Each row of the table is one of 11 films with (110) faces. The columns hold ionisation energy, minimum direct gap and electron affinity, and these were computed in GPAW with HSE06@PBE. A different method, PBE, was used to relax the structures first.

| crystal | crystal structure | film | ionisation energy (eV) | minimum direct gap (eV) | electron affinity (eV) |
|---|---|---|---|---|---|
| NbNO(110) | I4_1md | 4.2 Å | 6.46 | 2.633 | 3.823 |
| AlP(110) | zinc blende | 11.7 Å | 6.20 | 2.494 | 4.185 |
| LiI(110) | rock salt | 8.5 Å | 6.63 | 4.671 | 1.961 |
| MgSnAs2(110) | I-42d | 6.5 Å | 5.51 | 1.148 | 4.466 |
| HfGeTe4(110) | Cmc2_1 | 11.5 Å | 5.06 | 1.075 | 4.102 |
| GaAs(110) | zinc blende | 22.4 Å | 5.24 | 1.120 | 4.118 |
| Ba2AgSb(110) | Heusler | 14.8 Å | 3.08 | 0.769 | 2.487 |
| ZnS(110) | zinc blende | 3.9 Å | 7.00 | 3.942 | 3.056 |
| TaAlO4(110) | C2/m | 10.9 Å | 8.24 | 5.763 | 2.565 |
| SnO2(110) | I-42d | 8.3 Å | 9.43 | 3.122 | 6.309 |
| BaTe(110) | rock salt | 22.6 Å | 4.45 | 2.023 | 2.446 |

For most crystals here, the minimum direct gap and the ionisation energy change in the same direction. A larger minimum direct gap usually comes with a higher ionisation energy. Not every pair fits. Compare LiI(110) (minimum direct gap 4.671 eV, ionisation energy 6.63 eV) with SnO2(110) (minimum direct gap 3.122 eV, ionisation energy 9.43 eV). The minimum direct gap is larger for LiI(110), and yet the ionisation energy is lower. A further exception comes from BaTe(110) and GaAs(110). Here BaTe(110) has a larger minimum direct gap of 2.023 eV, while GaAs(110) has 1.120 eV. Even so, the ionisation energy of BaTe(110) is lower: 4.45 eV against 5.24 eV. The highest ionisation energy in this set belongs to SnO2(110), and the lowest ionisation energy belongs to Ba2AgSb(110). Their values are 9.43 eV and 3.08 eV.